The table lists the Fermi velocity and density of states near the Fermi level of 10 crystals that contain tungsten, calculated with revTPSS in VASP. These calculations start from structures that had already been relaxed with PBE. The mean atomic mass column is derived from the formula, not from the calculations.

| crystal | structure | mean Fermi velocity (×10⁵ m/s) | mean atomic mass (u) | DOS within 0.2 eV of the Fermi level (states/eV per atom) |
|---|---|---|---|---|
| WMo2 | Fmmm | 7.614 | 125.25 | 0.5 |
| NiIrW2 | Pmmm | 4.021 | 154.65 | 0.7 |
| HfWSi2 | P4/mmm | 3.887 | 104.62 | 0.6 |
| WMoN2 | P-3m1 | 7.184 | 76.95 | 0.5 |
| WSiGe | I4mm | 4.935 | 94.85 | 0.2 |
| NiPtW2 | Pmmm | 3.657 | 155.36 | 0.7 |
| PdWSi | I4mm | 3.189 | 106.12 | 0.9 |
| TiWN2 | P4/mmm | 6.189 | 64.93 | 0.5 |
| TiWN | P3m1 | 5.342 | 81.90 | 0.4 |
| Pt3W | I4/mmm | 4.120 | 192.27 | 0.7 |

Where the Fermi velocity is higher, the density of states near the Fermi level is usually lower, although the relation is not strict. Compare WMo2 and WSiGe: the Fermi velocity is higher for WMo2 (7.614 ×10⁵ m/s as opposed to 4.935 ×10⁵ m/s), yet the density of states near the Fermi level of WMo2 is higher, at 0.5 states/eV per atom against 0.2 states/eV per atom. The 3 crystals that contain nitrogen have a mean Fermi velocity of 6.238 ×10⁵ m/s. For the remainder the mean is 4.489 ×10⁵ m/s. The Fermi velocity is highest for WMo2, at 7.614 ×10⁵ m/s, and lowest for PdWSi, at 3.189 ×10⁵ m/s.